For each of 11 point defects in crystals that contain beryllium, the workflow calculated the substitution energy and maximum gap near the Fermi level with r2SCAN, using GPAW. The results are collected in the following table.

| crystal | crystal structure | defect | substitution energy (eV) | max. gap near the Fermi level (eV) |
|---|---|---|---|---|
| Mg2BeCd2Te5 | R3m | S-doped, cell of 30 atoms | -0.97 | 1.9 |
| Be3P2 | Ia-3 | Mg-doped, cell of 40 atoms | -0.18 | 1.2 |
| Be3Te2S | Cc | Li-doped, cell of 36 atoms | 0.33 | 2.2 |
| BeCdGe2P4 | I-4 | Hg-doped, cell of 40 atoms | 0.59 | 1.2 |
| ZnBeSi2As4 | I-4 | Hg-doped, cell of 32 atoms | 1.25 | 1.4 |
| Be2SiGeP4 | I-4 | Sb-doped, cell of 32 atoms | 1.42 | 0.8 |
| Be4Te3Se | P-43m | Bi-doped, cell of 32 atoms | 2.59 | 1.7 |
| Zn3BeS4 | P3m1 | P-doped, cell of 32 atoms | 2.97 | 3.0 |
| Be3CdSeS3 | P3m1 | Sb-doped, cell of 32 atoms | 3.53 | 0.8 |
| BeSe | zinc blende | Bi-doped, cell of 54 atoms | 4.37 | 2.0 |
| BeS | zinc blende | Sb-doped, cell of 54 atoms | 5.06 | 2.1 |

Averaged over the 3 crystals that contain phosphorus, the maximum gap near the Fermi level is 1.1 eV. For the rest of the table the mean is 1.9 eV. Within this set of crystals, the substitution energy does not depend on the maximum gap near the Fermi level in any evident manner.

The defects are neutral, and their energies refer to atoms exchanged with the pure elements.